**A survey of point defects in crystals that contain oxygen: computed maximum gap near the Fermi level and maximum atomic spin moment**

For 17 point defects in crystals that contain oxygen, the maximum gap near the Fermi level and maximum atomic spin moment listed in the table are results of calculations carried out with SIESTA 5.4.2 at the PBEsol+D3 level. Structural relaxation preceded the calculations and was performed with PBE.

| crystal | crystal structure | defect | max. gap near the Fermi level (eV) | max. spin moment of an atom (μB) |
|---|---|---|---|---|
| K3CO3F | R-3c | F vacancy, cell of 31 atoms | 2.57 | 0.14 |
| Al3GaO6 | Cm | Al vacancy (site 3 of 3), cell of 29 atoms | 3.56 | 0.59 |
| AlGaIn2O6 | R3 | Ga vacancy, cell of 39 atoms | 1.71 | 0.33 |
| CsAlO2 | Fd-3m | Sn-doped, cell of 32 atoms | 1.87 | 0.33 |
| Al3BiO6 | R3 | Sn-doped, cell of 40 atoms | 1.41 | 0.32 |
| AlInO3 | R32 | Al vacancy, cell of 39 atoms | 2.11 | 0.30 |
| In2O3 | R-3c | In vacancy, cell of 29 atoms | 0.65 | 0.56 |
| SnSiO4 | P-42_1m | Sn vacancy, cell of 23 atoms | 1.50 | 0.51 |
| SiGeO4 | I-4 | B-doped, cell of 30 atoms | 4.10 | 0.24 |
| ZnGeO3 | R-3 | In-doped, cell of 40 atoms | 1.82 | 0.10 |
| AlGa2InO6 | R3 | Cd-doped, cell of 40 atoms | 1.69 | 0.13 |
| Mg3ZnO4 | Cmmm | Mg vacancy (site 2 of 2), cell of 31 atoms | 2.96 | 0.26 |
| MgZn3O4 | Cm | Cu-doped, cell of 32 atoms | 0.49 | 0.56 |
| GeO2 | rutile | As-doped, cell of 24 atoms | 0.66 | 0.57 |
| Al2GaInO6 | R3 | In vacancy, cell of 39 atoms | 2.64 | 0.51 |
| Ca4Al6SO12 | I-43m | Al vacancy, cell of 45 atoms | 3.42 | 0.56 |
| ZnO | wurtzite | N-doped, cell of 36 atoms | 0.66 | 0.39 |

The maximum gap near the Fermi level spans the range from 0.49 eV for Cu-doped MgZn3O4 to 4.10 eV for B-doped SiGeO4. Within this table, the maximum atomic spin moment and the maximum gap near the Fermi level show no clear relation to each other. With almost matching maximum atomic spin moments of 0.57 μB and 0.56 μB, As-doped GeO2 and the Al vacancy in Ca4Al6SO12 nonetheless differ distinctly in maximum gap near the Fermi level (0.66 eV versus 3.42 eV).